Each row of the table is one of 11 point defects in crystals that contain oxygen. The change in volume per atom and distance to the site's neighbours are given for each. The calculations used PET-OMAD-S and were run in UPET.

```
crystal  crystal structure                                                             defect  change in volume (%)  mean distance to neighbours (Å)
Bi2SeO2             I4/mmm                                                             10% In                  -1.1                           2.2475
CdO              rock salt                                                           6.25% In                   0.2                           2.2342
WO3                 P4/nmm  Nb-doped, −1% biaxial strain in the (001) plane, cell of 32 atoms                   0.6                           1.9131
HfWO5                   Pm                       20% N, +2% biaxial strain in the (100) plane                   0.8                           1.9720
GaInO3                 R32                                                             25% Ge                   0.8                           1.9674
LiNbO3                 R3c                                                             25% Cu                   1.0                           2.3125
SnO2                  Pbcn                                                            6.25% F                   2.1                           2.2166
CuO               P4_2/mmc                                         As-doped, cell of 32 atoms                   4.4                           2.2497
Ti2O3                 R-3c                                                             25% Sn                  10.1                           2.5007
GeO2                rutile                                                              25% F                  15.9                           2.2865
ZnO            zinc blende                                                             25% Cl                  18.8                           2.4644
```

There is a trend here. As the distance to the site's neighbours goes up, the change in volume per atom tends to go up too. Expect some exceptions. Not every pair follows the trend. For Bi2SeO2 with 10% In the distance to the site's neighbours is 2.2475 Å and the change in volume per atom is -1.1 %. For GaInO3 with 25% Ge they are 1.9674 Å and 0.8 %. So Bi2SeO2 with 10% In has the larger distance to the site's neighbours, but its change in volume per atom is smaller. Which crystal has the largest distance to the site's neighbours? It is Ti2O3 with 25% Sn, at 2.5007 Å. The smallest belongs to Nb-doped WO3, at 1.9131 Å.